Each of the 8 crystals of space group C2/m in the table was calculated with MACE-MPA-0 in MACE, and the columns give the Poisson's ratio, minimum optical phonon frequency, maximum zone-centre phonon frequency without LO shift and bulk modulus that came out.

| crystal | Poisson's ratio | min. optical phonon at Γ (cm⁻¹) | max. phonon at Γ, no LO shift (cm⁻¹) | bulk modulus (GPa) |
|---|---|---|---|---|
| MgTa2O6 | 0.2975 | −96.54 | 847.4 | 106.9 |
| Ta4VC5 | 0.2542 | 101.39 | 683.2 | 343.9 |
| Zr6C5 | 0.2266 | 170.88 | 628.6 | 210.9 |
| Zr7HfN8 | 0.2832 | 100.34 | 485.6 | 252.9 |
| Li3V2SbO6 | 0.3327 | −128.85 | 483.4 | 96.2 |
| BaZrAl8 | 0.3154 | 47.26 | 361.8 | 64.2 |
| FeNiRu2 | 0.2812 | 99.20 | 202.4 | 215.1 |
| Ni3Bi4 | 0.3637 | 58.43 | 144.7 | 76.3 |

A lower minimum optical phonon frequency is usually found in the crystals with a higher Poisson's ratio, although not in every case. An example that breaks the trend is Ni3Bi4, which has a higher Poisson's ratio than MgTa2O6 (0.3637 and 0.2975) but a minimum optical phonon frequency that is higher (58.43 cm⁻¹ and −96.54 cm⁻¹). In the Poisson's ratio column the two ends are Ni3Bi4 and Zr6C5: Ni3Bi4 has the highest Poisson's ratio with 0.3637, and Zr6C5 the lowest Poisson's ratio with 0.2266. A word on the phonon table for those new to it: negative frequencies are how imaginary ones are written, and any structure that has them is not stable in this form.